The table holds calculated volume per atom and density for 8 crystals of four elements. All runs used r2SCAN in VASP.

| crystal | volume per atom (Å³) | density (g/cm³) |
|---|---|---|
| Al2Ni2CuPt (P-4m2) | 15.12 | 7.87 |
| CoNiPtSi6 (Imm2) | 13.71 | 6.48 |
| HfTi2TaSi8 (Pm) | 14.84 | 6.34 |
| AlGa2As2N (Pm) | 18.21 | 5.02 |
| Sr2CuS2O (Immm) | 20.43 | 4.32 |
| Mg3Zn3Se4S2 (Pmn2_1) | 23.24 | 3.87 |
| Rb2KScF6 (I4/m) | 18.17 | 3.37 |
| Na3CaYS4 (P-43m) | 27.19 | 2.21 |

On the whole, a larger volume per atom mostly comes with a lower density here. I note an exception in Sr2CuS2O and Rb2KScF6. The volume per atom is 20.43 Å³ for Sr2CuS2O and 18.17 Å³ for Rb2KScF6, and the density is 4.32 g/cm³ and 3.37 g/cm³, so the density of Sr2CuS2O is higher. Although Sr2CuS2O has the larger volume per atom, it is denser than Rb2KScF6 because its atoms are heavier on average: 53.2 u against 36.9 u. Density is mean atomic mass over volume per atom, so this accounts for the difference. The 3 crystals that contain sulfur have a mean volume per atom of 23.62 Å³. The others average 16.01 Å³. For volume per atom, the range runs from 13.71 Å³ for CoNiPtSi6 up to 27.19 Å³ for Na3CaYS4.